## Calculated minimum direct gaps of crystals that contain magnesium

The table below lists the minimum direct gaps of 14 crystals that contain magnesium, as I calculated them with WC in FLEUR MaX-R8.1. All calculations start from structures that I relaxed earlier with PBEsol. The mean atomic mass in the table is not a calculated result. It follows from the formula.

| crystal | structure | minimum direct gap (eV) | mean atomic mass (u) |
|---|---|---|---|
| MgF2 | rutile | 6.932 | 20.77 |
| MgIn4CdO8 | F-43m | 1.455 | 51.71 |
| MgZnSe2 | R3m | 1.527 | 61.91 |
| MgZn3O4 | Imm2 | 1.466 | 35.56 |
| MgZnS2 | P-4m2 | 2.524 | 38.45 |
| MgZnO2 | Pmn2_1 | 1.794 | 30.42 |
| CaMg2BiP | P3m1 | 0.634 | 65.73 |
| MgO | zinc blende | 3.494 | 20.15 |
| MgCdSe2 | I-42d | 1.456 | 73.66 |
| Mg2ZnO3 | I4/mmm | 3.339 | 27.00 |
| MgPbSe2 | R-3m | 0.815 | 97.36 |
| K2MgHfO4 | C2/m | 3.774 | 43.12 |
| Mg3As2 | Pn-3m | 0.706 | 44.55 |
| SrMgFeH6 | F-43m | 1.476 | 19.31 |

The minimum direct gap ranges from 0.634 eV for CaMg2BiP to 6.932 eV for MgF2. Where the mean atomic mass is higher, the minimum direct gap tends to be smaller. The tendency does not hold for K2MgHfO4 and SrMgFeH6. The mean atomic mass of K2MgHfO4 is higher (43.12 u against 19.31 u), but its minimum direct gap (3.774 eV) is larger than that of SrMgFeH6 (1.476 eV). The same break occurs between MgCdSe2 and Mg3As2, too. In my data MgCdSe2 has a mean atomic mass of 73.66 u and Mg3As2 one of 44.55 u, so the mean atomic mass of MgCdSe2 is higher. Even so, the minimum direct gap of MgCdSe2 comes out at 1.456 eV, which is larger than the 0.706 eV of Mg3As2.